## Maximum atomic orbital moment and maximum atomic spin moment for a set of crystals that contain iron

The table lists the maximum atomic orbital moment and maximum atomic spin moment of 6 crystals that contain iron, calculated with PBEsol+SOC in VASP. The structures were relaxed beforehand with r2SCAN+rVV10. The mean atomic mass follows directly from each formula.

```
crystal            max. orbital moment of an atom (μB)  mean atomic mass (u)  max. spin moment of an atom (μB)
Ga2Fe2Te5 (P-3m1)                                0.217                  98.8                               2.9
Ga2Fe2Se5 (P-3m1)                                0.154                  71.8                               3.2
Ga2Fe2S5 (P-3m1)                                 0.107                  45.7                               3.2
Ga2Fe2O5 (P-3m1)                                 0.054                  36.8                               3.7
LaFeO3 (P4mm)                                    0.030                  48.6                               3.6
BiFeO3 (P4mm)                                    0.023                  62.6                               3.7
```

A larger maximum atomic spin moment tends to go with a smaller maximum atomic orbital moment. Compare Ga2Fe2O5 with LaFeO3: maximum atomic spin moment 3.7 μB against 3.6 μB, maximum atomic orbital moment 0.054 μB against 0.030 μB. The maximum atomic spin moment of Ga2Fe2O5 is larger, and still its maximum atomic orbital moment is larger.

In the series Ga2Fe2O5 0.054 μB, Ga2Fe2S5 0.107 μB, Ga2Fe2Se5 0.154 μB, Ga2Fe2Te5 0.217 μB, one element moves down its group and the maximum atomic orbital moment rises at each step. The largest maximum atomic orbital moment in the table belongs to Ga2Fe2Te5, 0.217 μB, the smallest to BiFeO3, 0.023 μB.